**Table of density of states near the Fermi level and work function for films with (100) faces**

For 12 films with (100) faces, the density of states near the Fermi level and work function were calculated with PBE in SIESTA 5.4.2 and are given in the table. The crystal structures were relaxed with PBEsol before these calculations.

```
crystal	crystal structure	film	DOS within 0.2 eV of the Fermi level (states/eV per atom)	work function (eV)
Co2Ni3Pd(100)	–	8 Å, Co at the surface	1.304	3.92
TiGa3(100)	I4/mmm	7.5 Å	0.714	4.16
CoNiCu(100)	I4mm	3.7 Å	1.243	4.16
HfNi4W(100)	C2/m	3.9 Å	1.216	4.17
Ru2SiC(100)	P2_1	13.2 Å	0.469	4.25
MnFeNi2(100)	I-4m2	7.0 Å	1.096	4.30
VReSi4(100)	C2/m	15.3 Å	0.416	4.37
Ni2CuSn(100)	Ama2	8.5 Å	0.676	4.47
InAu3(100)	Pmmn	9.4 Å	0.399	4.67
NiCu5(100)	C2/m	18.4 Å	0.459	4.76
TaWO4(100)	Cmmm	7.0 Å	0.673	4.84
GeC3(100)	Imm2	4.2 Å	0.208	4.88
```

A tendency is seen for the work function to be smaller in crystals whose density of states near the Fermi level is higher. An exception is TaWO4(100): its density of states near the Fermi level is higher than that of VReSi4(100) (0.673 states/eV per atom against 0.416 states/eV per atom), yet its work function is larger (4.84 eV against 4.37 eV). A mean density of states near the Fermi level of 0.999 states/eV per atom is found for the 6 crystals that contain nickel, compared with 0.480 states/eV per atom for the rest.